We calculated the density, volume per atom and formation energy of 15 crystals that contain lanthanum using PBEsol as implemented in Quantum ESPRESSO, and the results are collected in the following table. The mean atomic mass given in the table follows from the composition alone and does not depend on the calculations.

```
crystal,structure,density (g/cm³),volume per atom (Å³),formation energy (eV/atom),mean atomic mass (u)
Li4LaNbN4,P2/m,4.72,11.105,-0.928,31.56
LaYH2O4,P-1,5.12,11.916,-2.688,36.73
LiLaTiNbO6,F-43m,5.31,11.961,-2.926,38.26
LaYScAlO6,I-4,5.74,11.453,-3.460,39.57
LaYScBiO6,Pm,6.35,15.105,-2.829,57.77
La2PtSiO6,R-3,8.27,11.985,-2.467,59.70
Ba2LaRuO6,P-1,6.58,15.406,-2.463,61.06
La4H2N3F,P2/m,6.14,16.730,-1.574,61.87
LiLaSnP2,Pmmm,5.30,20.448,-0.796,65.30
La4N3F3,P2/m,6.38,17.025,-2.534,65.47
La2GaInNi8,P-6m2,8.56,15.059,-0.315,77.66
LaRu2P2,I4/mmm,7.85,17.055,-1.092,80.60
La3ScAs4,Pm-3m,5.92,26.715,-1.399,95.17
LiLa3,Cu3Au type,5.61,31.367,0.147,105.92
LaRe3Si2,P6/mmm,12.27,17.004,-0.255,125.62
```

- A larger volume per atom is mostly found in crystals whose mean atomic mass is also higher.
- For La2GaInNi8 and La4H2N3F the tendency does not hold. With 77.66 u, the mean atomic mass of La2GaInNi8 is higher than the 61.87 u of La4H2N3F, yet its volume per atom, 15.059 Å³, is smaller than 16.730 Å³.
- An additional exception appears for LaRe3Si2 and LiLaSnP2, where the higher mean atomic mass belongs to LaRe3Si2 (125.62 u, as opposed to 65.30 u) even though the volume per atom of LaRe3Si2 is smaller (17.004 Å³ compared with 20.448 Å³).
- Averaged over the 6 crystals that contain oxygen, the volume per atom is 12.971 Å³, compared with 19.168 Å³ for the others.
- Of all entries, LiLa3 shows the largest volume per atom, 31.367 Å³, and Li4LaNbN4 the smallest, 11.105 Å³.